Results for crystals that contain zirconium: density and mean nearest-neighbour distance

We calculated the density and mean nearest-neighbour distance of 6 crystals that contain zirconium with PET-MAD-S 1.6+D3(BJ) as implemented in UPET 0.3.1, and the values are collected in the table. The mean atomic mass column was determined from the composition alone and did not depend on the calculations.

| crystal | structure | density (g/cm³) | mean atomic mass (u) | mean nearest-neighbour distance (Å) |
|---|---|---|---|---|
| ZrHf3Se8 | P-1 | 6.92 | 104.87 | 2.664 |
| CaZrS3 | R32 | 3.21 | 45.50 | 2.603 |
| ZrTiS6 | Pm | 3.50 | 41.43 | 2.288 |
| BaZrO3 | I4/mcm | 6.24 | 55.31 | 2.258 |
| ZrO2 | Pca2_1 | 6.05 | 41.07 | 2.066 |
| Zr3TiO8 | I-42m | 5.67 | 37.46 | 1.980 |

With 2.664 Å, ZrHf3Se8 showed the largest mean nearest-neighbour distance of all entries. At the other end, the mean nearest-neighbour distance of Zr3TiO8 was 1.980 Å. Crystals with a larger mean nearest-neighbour distance generally had a higher mean atomic mass, although the trend was not strict. For CaZrS3 and BaZrO3, the relation was reversed: CaZrS3 had the larger mean nearest-neighbour distance (2.603 Å, compared with 2.258 Å), yet its mean atomic mass (45.50 u) was lower than that of BaZrO3 (55.31 u).